Below are the electron affinity and band gap of 6 films that contain hafnium, all calculated with PBE in GPAW 26.7.0.

```
crystal	crystal structure	film	electron affinity (eV)	band gap (eV)
ZrHfO4(100)	P2_1	15.3 Å	3.73	3.5
HfTiO4(100)	Pmma	3.9 Å	4.35	2.8
Hf5S2O8(001)	–	13 Å, S at the surface	4.18	2.7
HfO2(010)	Pca2_1	10.1 Å	3.51	3.5
HfGeO4(100)	Cmmm	9.8 Å	7.15	0.5
Hf2SeO3(100)	–	10 Å, Se at the surface	4.96	0.3
```

On the whole, the electron affinity falls as the band gap rises in this table. Compare HfTiO4(100) with Hf5S2O8(001). The band gap of HfTiO4(100) is larger (2.8 eV against 2.7 eV), and still its electron affinity of 4.35 eV is larger than that of Hf5S2O8(001), which is 4.18 eV.